Below, the densities of states near the Fermi level of 7 crystals of space group I4/mmm that contain silicon are shown. These values were obtained from PBE calculations in SIESTA. Before these calculations, the structures had been relaxed with PBEsol. The mean atomic mass was not calculated here. It is given by the chemical formula alone.

```
crystal	DOS within 0.2 eV of the Fermi level (states/eV per atom)	mean atomic mass (u)
Hf2Si3N5	0.215	51.1
Co2NiSi6	0.243	38.3
LaRu2Si2	0.430	79.4
MoSi2	0.083	50.7
WSi2	0.082	80.0
LuRu2Si2	0.499	86.7
VSi2	0.400	35.7
```

Between density of states near the Fermi level and mean atomic mass, no clear connection appears in this table. At the top of the range in density of states near the Fermi level stands LuRu2Si2, with 0.499 states/eV per atom. At the bottom stands WSi2, with 0.082 states/eV per atom. A close pair in density of states near the Fermi level is formed by MoSi2 and WSi2, with 0.083 states/eV per atom and 0.082 states/eV per atom. In mean atomic mass they are clearly apart: 50.7 u and 80.0 u.